Computed densities of crystals that contain tin

Using the unnamed code with HSE06, we calculated the densities of 8 crystals that contain tin. Here are the numbers. The mean atomic mass in the table comes straight from the formula, not from the calculations.

| crystal | structure | density (g/cm³) | mean atomic mass (u) |
|---|---|---|---|
| Sn2C | antifluorite | 6.6 | 83 |
| ZrSn3O8 | Cm | 5.6 | 48 |
| TiSnO4 | I-4m2 | 5.1 | 38 |
| AlCu2Sn3 | Fmm2 | 7.3 | 85 |
| Au8Sn | I4/mmm | 17.2 | 188 |
| Fe2RuSn | F-43m | 9.5 | 83 |
| Ti2Sn | P6_3/mmc | 6.6 | 71 |
| Cu2Sn | P4/nmm | 8.5 | 82 |

Of all the crystals listed, Au8Sn has the highest density at 17.2 g/cm³, while TiSnO4 has the lowest at 5.1 g/cm³. Broadly speaking, the crystals whose density is higher are also the ones whose mean atomic mass is higher. The trend does not hold for Fe2RuSn and AlCu2Sn3. The density is 9.5 g/cm³ for Fe2RuSn and 7.3 g/cm³ for AlCu2Sn3, while the mean atomic mass is 83 u for Fe2RuSn, which is lower than the 85 u of AlCu2Sn3. AlCu2Sn3 has the heavier atoms but still the lower density, since they are spread over 19.5 Å³ per atom, compared with 14.5 Å³ in Fe2RuSn.